The table lists the elastic constant C33, mean nearest-neighbour distance and elastic constant C12 of 9 crystals of space group P3m1 that contain nickel, calculated with PBEsol in VASP.

```
crystal	C33 (GPa)	mean nearest-neighbour distance (Å)	C12 (GPa)
Ba2NiPtO6	179.53	2.08	50.3
CoNiPd	387.38	2.47	154.4
Al3NiPt	309.10	2.47	98.8
Co2NiMo2Si4	333.91	2.31	179.3
In2NiCu2Au	237.29	2.62	123.8
Al2GaNi2	318.21	2.41	93.5
In3NiAg	187.15	2.69	75.0
Ti2Co2NiSi4	254.28	2.34	147.8
FeNiPt	395.34	2.51	156.3
```

Of the crystals listed, Co2NiMo2Si4 has the highest elastic constant C12 (179.3 GPa) and Ba2NiPtO6 the lowest (50.3 GPa). As a rule, though not always, a higher elastic constant C33 comes with a higher elastic constant C12. The tendency does not hold for Al2GaNi2 and In2NiCu2Au. Although Al2GaNi2 has a higher elastic constant C33 (318.21 GPa, against 237.29 GPa for In2NiCu2Au), its elastic constant C12 of 93.5 GPa is lower than the 123.8 GPa of In2NiCu2Au. Splitting the table, the 3 crystals that contain cobalt give a mean elastic constant C12 of 160.5 GPa, while the others give 99.6 GPa.